In the table that follows, 13 crystals that contain tungsten are listed together with their density and mean nearest-neighbour distance, as calculated with LDA in VASP.

| crystal | density (g/cm³) | mean nearest-neighbour distance (Å) |
|---|---|---|
| CsKWF6 (P4_2/mmc) | 5.29 | 2.172 |
| WClO2 (P4/mmm) | 6.13 | 2.013 |
| Sr2ZnWO6 (Fm-3m) | 7.12 | 2.093 |
| Sr2NiWO6 (I4/m) | 7.31 | 2.050 |
| Al3W (I4/mmm) | 7.51 | 2.678 |
| KWO3 (cubic perovskite) | 7.60 | 2.110 |
| WMo3N4 (P-6m2) | 11.25 | 2.143 |
| HfCrW2N2 (P4mm) | 15.13 | 2.093 |
| TaWC2 (P-6m2) | 15.15 | 2.197 |
| TiW3 (P4/mmm) | 16.29 | 2.705 |
| W2B (I4/mcm) | 17.45 | 2.365 |
| W7Mo (P-4m2) | 18.40 | 2.571 |
| TaW (CsCl type) | 18.61 | 2.765 |

In general, a higher density is accompanied by a larger mean nearest-neighbour distance, although the relation is not strict. An exception is provided by HfCrW2N2 and CsKWF6. The density is higher for HfCrW2N2, at 15.13 g/cm³ compared with 5.29 g/cm³, yet the mean nearest-neighbour distance of HfCrW2N2 is smaller, at 2.093 Å compared with 2.172 Å. TaWC2 and Al3W constitute a further case in which the tendency is not obeyed. Despite the higher density of TaWC2 (15.15 g/cm³, as against 7.51 g/cm³), the mean nearest-neighbour distance calculated for TaWC2, 2.197 Å, is smaller than the 2.678 Å of Al3W. Among the crystals listed, TaW has the largest mean nearest-neighbour distance, at 2.765 Å, whereas the smallest mean nearest-neighbour distance, 2.013 Å, belongs to WClO2. A nearly equal density is found for Al3W (7.51 g/cm³) and KWO3 (7.60 g/cm³), whereas the mean nearest-neighbour distance is 2.678 Å for the former and 2.110 Å for the latter. LDA usually gives volumes slightly smaller than measured, and hence densities slightly too high. It should be kept in mind that these calculations say nothing about whether all of the crystals can be made. Some of them exist only on paper.